Listed below are the volume per atom and density of 6 crystals of space group P4/nmm, as calculated with PBEsol in GPAW. No calculation is involved in the mean atomic mass. It is fixed by the formula.

<table>
<tr><th>crystal</th><th>volume per atom (Å³)</th><th>density (g/cm³)</th><th>mean atomic mass (u)</th></tr>
<tr><td>TiAu</td><td>16.52</td><td>12.3</td><td>122</td></tr>
<tr><td>TiAg</td><td>16.61</td><td>7.8</td><td>78</td></tr>
<tr><td>SnO</td><td>17.07</td><td>6.6</td><td>67</td></tr>
<tr><td>PbO</td><td>20.05</td><td>9.2</td><td>112</td></tr>
<tr><td>ZrSiTe</td><td>21.22</td><td>6.4</td><td>82</td></tr>
<tr><td>InBi</td><td>28.94</td><td>9.3</td><td>162</td></tr>
</table>

Looking at the density column, the values range from 6.4 g/cm³ for ZrSiTe up to 12.3 g/cm³ for TiAu. On the whole, a higher density tends to come with a higher mean atomic mass. An exception: TiAu has a density of 12.3 g/cm³ and InBi one of 9.3 g/cm³, so the density of TiAu is higher. Even so, the mean atomic mass of TiAu (122 u) is lower than that of InBi (162 u). For InBi the atoms are heavier than for TiAu, yet the density is lower. The volume per atom explains this: 28.94 Å³ for InBi against 16.52 Å³ for TiAu. Density is mass over volume per atom, so the larger volume wins. PbO and InBi have nearly the same density (9.2 g/cm³ and 9.3 g/cm³), but clearly different values of the mean atomic mass: 112 u and 162 u.